Computed density and volume per atom of crystals of space group P6_3/mmc

Below you find the density and volume per atom for 17 crystals of space group P6_3/mmc. The numbers are calculated values. We used PBE in the unnamed plane-wave code. Unlike the other columns, the mean atomic mass depends only on the formula.

| crystal | density (g/cm³) | mean atomic mass (u) | volume per atom (Å³) |
|---|---|---|---|
| TiS2 | 3.0 | 37.3 | 20.97 |
| W3I | 12.6 | 169.6 | 22.35 |
| Al2InN3 | 5.9 | 35.1 | 9.96 |
| AlGaN | 4.7 | 36.9 | 13.09 |
| KI3 | 3.9 | 104.9 | 44.45 |
| HfO3 | 10.1 | 56.6 | 9.32 |
| Si4C | 3.3 | 24.9 | 12.65 |
| HfAl2N3 | 7.6 | 45.7 | 10.01 |
| Cr2AlC | 5.3 | 35.7 | 11.10 |
| BeC | 2.5 | 10.5 | 7.12 |
| MoTe2 | 7.0 | 117.0 | 27.77 |
| Bi3H | 9.8 | 157.0 | 26.54 |
| Rh4Ir | 14.1 | 120.8 | 14.23 |
| O | 2.4 | 16.0 | 11.14 |
| TaMo2C3 | 10.6 | 68.1 | 10.65 |
| Hf3C | 13.3 | 136.9 | 17.15 |
| SnO | 5.7 | 67.4 | 19.74 |

In most cases a higher mean atomic mass goes with a higher density. The tendency does not always hold. For KI3 the mean atomic mass is 104.9 u, for Al2InN3 it is 35.1 u. The density of KI3 is 3.9 g/cm³, which is lower than the 5.9 g/cm³ of Al2InN3. Look at the volume per atom: 44.45 Å³ for KI3 and 9.96 Å³ for Al2InN3. The atoms of KI3 are heavier, but they are spread over more room. Since density is mean atomic mass divided by volume per atom, KI3 comes out less dense. The same happens with MoTe2 and HfO3. MoTe2 has a higher mean atomic mass than HfO3 (117.0 u vs. 56.6 u). But the density of MoTe2 is lower: 7.0 g/cm³ vs. 10.1 g/cm³. Heavier atoms do not always mean a denser crystal. In MoTe2, the volume per atom is 27.77 Å³, compared with 9.32 Å³ in HfO3. That larger volume is why MoTe2 ends up less dense than HfO3, despite its heavier atoms. The 3 crystals that contain hafnium have a mean density of 10.3 g/cm³. For the others the mean is 6.5 g/cm³.